This table gives calculated volume per atom and density for 17 crystals of four elements. The method is PBE+U, and the calculations were done in SIESTA 5.4.2. The mean atomic mass is not a calculated result. It follows from the chemical formula.

```
crystal              volume per atom (Å³)  density (g/cm³)  mean atomic mass (u)
TaNbH2O6 (R3)                         9.2            6.720                  37.2
Mg2TiGeO6 (R3)                       10.6            4.170                  26.5
Li2TaNbO6 (R-3)                      10.9            5.836                  38.4
ZrHf2TiO8 (I-4)                      11.3            7.669                  52.0
GaCuW2O8 (P2)                        11.3            7.726                  52.4
Mg2CrSO8 (Amm2)                      12.2            2.964                  21.7
SrCaTi2O6 (Fm-3m)                    12.2            4.336                  31.9
SrTi2PbO6 (Pmm2)                     12.6            6.417                  48.7
TaVCdO6 (P-1)                        13.1            6.196                  48.9
HfTiPb2O6 (Amm2)                     13.8            8.878                  73.7
Ba2TiSnO6 (Fm-3m)                    14.0            6.358                  53.7
Ba2ZrTiO6 (Fm-3m)                    14.2            5.974                  51.0
SrCaZr2O6 (P4/mmm)                   14.3            4.713                  40.6
Ba3Zr2SnO9 (Cmmm)                    15.1            6.294                  57.1
ZrGe2S2O4 (P1)                       18.1            3.719                  40.5
Cs2CaV4O12 (P4/mmm)                  18.3            3.345                  36.9
Cs2SrV4O12 (P4/mmm)                  19.3            3.401                  39.4
```

At one end of the density column stands HfTiPb2O6 with 8.878 g/cm³. At the other end stands Mg2CrSO8 with 2.964 g/cm³. Where the mean atomic mass is higher, the density is mostly higher too. Compare Ba2ZrTiO6 with TaNbH2O6. With 51.0 u against 37.2 u, Ba2ZrTiO6 has the higher mean atomic mass. Its density, however, is lower, at 5.974 g/cm³ against 6.720 g/cm³. Although the atoms of Ba2ZrTiO6 are heavier than those of TaNbH2O6, Ba2ZrTiO6 is less dense. This is because its volume per atom, 14.2 Å³, is larger than that of TaNbH2O6, 9.2 Å³.